The table below lists the density of states near the Fermi level, surface energy, work function and mean nearest-neighbour distance of 6 films with (100) faces, as calculated with RPBE in SIESTA.

```
crystal       crystal structure    film  DOS within 0.2 eV of the Fermi level (states/eV per atom)  surface energy (J/m²)  work function (eV)  mean nearest-neighbour distance (Å)
ZrNiGe2(100)             Pmn2_1   7.9 Å                                                      0.610                  1.119                 3.8                                2.539
Ti7C2N5(100)               C2/m   9.4 Å                                                      0.351                  1.857                 2.7                                2.044
InNi2Sb(100)             Pmn2_1   7.6 Å                                                      0.626                  1.017                 4.1                                2.588
WMoSi4(100)                C2/m   7.8 Å                                                      0.575                  2.301                 4.4                                2.572
Si2C(100)                  Imm2   4.8 Å                                                      0.548                  1.717                 5.1                                1.956
HfWO4(100)                 Cmmm  10.2 Å                                                      0.478                  0.806                 4.5                                1.988
```

In general, a higher density of states near the Fermi level goes along with a larger mean nearest-neighbour distance in these crystals, with some exceptions. The comparison between Si2C(100) and Ti7C2N5(100) departs from this pattern, since Si2C(100) has the higher density of states near the Fermi level, 0.548 states/eV per atom against 0.351 states/eV per atom, while its mean nearest-neighbour distance is smaller, 1.956 Å against 2.044 Å. Of the crystals in the table, InNi2Sb(100) has the highest density of states near the Fermi level, at 0.626 states/eV per atom, and Ti7C2N5(100) the lowest density of states near the Fermi level, at 0.351 states/eV per atom.